# Calculated volume per atom, density and formation energy for crystals of space group I4/mmm

The values of volume per atom, density and formation energy below were calculated, not measured. They cover 8 crystals of space group I4/mmm and were obtained with PBEsol in Quantum ESPRESSO. Unlike the other columns, the mean atomic mass follows from the formula and was not calculated.

| crystal | volume per atom (Å³) | mean atomic mass (u) | density (g/cm³) | formation energy (eV/atom) |
|---|---|---|---|---|
| Sr3Fe2Br2O5 | 16.24 | 51.20 | 5.23 | −2.1643 |
| Ti3Al4 | 15.97 | 35.93 | 3.74 | −0.2114 |
| La2AuO4 | 15.08 | 76.97 | 8.47 | −2.5263 |
| LaC2 | 16.47 | 54.31 | 5.47 | −0.1314 |
| Ni2Si | 12.08 | 48.49 | 6.67 | −0.4190 |
| Hf2MoN3 | 10.95 | 82.49 | 12.52 | −1.4441 |
| Al3W2 | 15.18 | 89.73 | 9.82 | 0.0898 |
| LaNi2Ge2 | 16.88 | 80.31 | 7.90 | −0.7205 |

In these data, the volume per atom does not follow the formation energy in any clear way. Of all entries, Al3W2 has the highest formation energy (0.0898 eV/atom). La2AuO4 has the lowest (−2.5263 eV/atom).